Outward shift of the neighbours and maximum shift of a host atom of point defects in crystals that contain phosphorus

For 7 point defects in crystals that contain phosphorus, the table gives the outward shift of the neighbours and maximum shift of a host atom as calculated with SevenNet-l3i5+D3(BJ) in SevenNet.

| crystal | crystal structure | defect | mean outward shift of neighbours (Å) | max. shift of a host atom (Å) |
|---|---|---|---|---|
| Al5In2AsP6 | R3m | In-on-Al antisite (site 1 of 5), cell of 42 atoms | 0.2 | 0.16 |
| Al2AsP | P-4m2 | As-on-P antisite, cell of 32 atoms | 0.1 | 0.08 |
| Al4GaP5 | R3m | Ga-on-Al antisite (site 3 of 4), cell of 30 atoms | 0.0 | 0.01 |
| B6P | R-3m | P vacancy, cell of 27 atoms | 0.0 | 0.09 |
| AlIn4Sb2P3 | R3m | Al-on-In antisite (site 2 of 4), cell of 30 atoms | -0.2 | 0.19 |
| GaP | zinc blende | Ga vacancy, cell of 31 atoms | -0.2 | 0.25 |
| Ga6Sb2As3P | Pmm2 | Ga vacancy (site 5 of 6), cell of 23 atoms | -0.4 | 0.87 |

The largest outward shift of the neighbours belongs to the In-on-Al antisite in Al5In2AsP6 at 0.2 Å, the smallest outward shift of the neighbours to the Ga vacancy in Ga6Sb2As3P at -0.4 Å. On the whole, the maximum shift of a host atom is smaller where the outward shift of the neighbours is larger. Compare the In-on-Al antisite in Al5In2AsP6 and the Ga-on-Al antisite in Al4GaP5: the outward shift of the neighbours of the In-on-Al antisite in Al5In2AsP6 is larger (0.2 Å against 0.0 Å), but its maximum shift of a host atom is larger (0.16 Å against 0.01 Å). Of the crystals, 3 contain gallium. Their mean outward shift of the neighbours is -0.2 Å, against 0.0 Å for the others.